## Change in volume per atom and distance to the site's neighbours computed for point defects in crystals that contain aluminium

For 11 point defects in crystals that contain aluminium, the table reports the change in volume per atom and distance to the site's neighbours, computed at the SCAN level in GPAW.

| crystal | crystal structure | defect | change in volume (%) | mean distance to neighbours (Å) |
|---|---|---|---|---|
| Ti2AlC | P6_3/mmc | 25% Zn | -0.460 | 2.95 |
| Al | fcc | 3.7% Cd | 1.451 | 2.88 |
| ZrAl3 | I4/mmm | 25% Ta | -2.663 | 2.85 |
| Al7Cu2Ru5 | P4/mmm | 14.3% Ge | 0.627 | 2.74 |
| Al5Cu3 | Pmm2 | 20% Ga | 0.656 | 2.72 |
| AlRu | CsCl type | 12.5% As | 2.401 | 2.70 |
| Al3Co2 | C2/m | 25% Fe | -0.135 | 2.58 |
| AlAgS2 | P3m1 | 25% Ge | 1.771 | 2.51 |
| AlCo | CsCl type | 25% Ru | 4.948 | 2.48 |
| Al2B3As5 | C2 | 11.1% Ge | 3.178 | 2.42 |
| Sc2Al3GaN6 | Amm2 | 16.7% C | 2.299 | 2.14 |

In general, a larger change in volume per atom is accompanied by a smaller distance to the site's neighbours, with some exceptions. Al with 3.7% Cd and Al3Co2 with 25% Fe run against the tendency: with a change in volume per atom of 1.451 % against -0.135 %, Al with 3.7% Cd has the larger change in volume per atom, whereas its distance to the site's neighbours, 2.88 Å against 2.58 Å, is larger. Within the table, the change in volume per atom is largest for AlCo with 25% Ru, at 4.948 %, and smallest for ZrAl3 with 25% Ta, at -2.663 %.